### Computed band gaps of crystals of 5 elements

I calculated the band gaps of 10 crystals of 5 elements with PBE0 in VASP. The results are in the table. Before these calculations, the structures were relaxed with PBE, a different method. The mean atomic mass column comes from the formula, not from the calculations.

| crystal | structure | band gap (eV) | mean atomic mass (u) |
|---|---|---|---|
| Zn3HgTe2SeS | Cm | 1.8 | 95 |
| MgZn2CdSe2S2 | Cmm2 | 3.1 | 61 |
| BaTiSnPbO6 | P4_2/mmc | 4.8 | 61 |
| BaSrHfTiO6 | Pmmm | 4.5 | 55 |
| SrNbCrPbO6 | F-43m | 4.0 | 54 |
| BaSrZrSnO6 | F-43m | 6.4 | 53 |
| NaLi2Ga3Se3S3 | P31m | 2.4 | 48 |
| NaZrTiBiO6 | Cm | 5.1 | 47 |
| Li2Al2SiGe3O12 | P1 | 6.2 | 25 |
| Na2AlInSi4O12 | C2 | 6.8 | 25 |

The band gap is largest for Na2AlInSi4O12 (6.8 eV) and smallest for Zn3HgTe2SeS (1.8 eV). There is a tendency for the mean atomic mass to be lower in crystals whose band gap is larger.

BaTiSnPbO6 and NaLi2Ga3Se3S3 go against this. The band gap of BaTiSnPbO6 is larger (4.8 eV against 2.4 eV), but its mean atomic mass is higher (61 u against 48 u). BaSrZrSnO6 and NaZrTiBiO6 do not fit the tendency either. With 6.4 eV, the band gap of BaSrZrSnO6 is larger than the 5.1 eV of NaZrTiBiO6, but the mean atomic mass of BaSrZrSnO6 is higher, at 53 u against 47 u. Averaged over the 3 crystals that contain selenium, the band gap is 2.4 eV, against 5.4 eV for the rest.